# Films with (010) faces that contain silicon: calculated work function and density of states near the Fermi level

Calculations with PBEsol in SIESTA supplied the work function and density of states near the Fermi level shown here for 12 films with (010) faces that contain silicon. Relaxation of the structures had been done with PBE ahead of these runs.

```
crystal	crystal structure	film	work function (eV)	DOS within 0.2 eV of the Fermi level (states/eV per atom)
TiNbSi4(010)	Amm2	7.1 Å	4.42	0.48
Pt2SiGe(010)	Pmc2_1	12.2 Å	4.63	0.44
ZrTiSi4(010)	Amm2	7.2 Å	4.18	0.68
RhSi(010)	P2_1/c	6.9 Å	4.61	0.32
Si6GeC(010)	Cm	5.6 Å	4.77	0.25
WMoSi4(010)	Cmmm	15.7 Å	4.44	0.32
PdPtSiGe(010)	P2_1/m	5.4 Å	4.59	0.44
ZrTiSi2(010)	Pmc2_1	5.2 Å	3.70	1.20
PdPtSi2(010)	P2_1/m	7.2 Å	4.78	0.35
HfTiSi2(010)	P2_1/m	7.4 Å	3.60	0.59
Ni3Pd2PtSi3(010)	Amm2	21.3 Å	4.69	0.28
NiPtSiGe(010)	Pmc2_1	12.0 Å	4.60	0.49
```

Sorting by density of states near the Fermi level shows a tendency: the higher the density of states near the Fermi level, the smaller the work function, with some departures. For Pt2SiGe(010) (density of states near the Fermi level 0.44 states/eV per atom, work function 4.63 eV) and WMoSi4(010) (density of states near the Fermi level 0.32 states/eV per atom, work function 4.44 eV), the tendency fails: the higher density of states near the Fermi level belongs to Pt2SiGe(010), yet its work function is larger.

Also against the trend: PdPtSi2(010) has a higher density of states near the Fermi level than Ni3Pd2PtSi3(010) (0.35 states/eV per atom vs. 0.28 states/eV per atom) but a larger work function (4.78 eV vs. 4.69 eV). Splitting the table, the 4 crystals that contain titanium average 3.98 eV in work function, while the others average 4.64 eV. At 4.78 eV, the work function of PdPtSi2(010) is the largest listed. HfTiSi2(010) sits at the other end with 3.60 eV.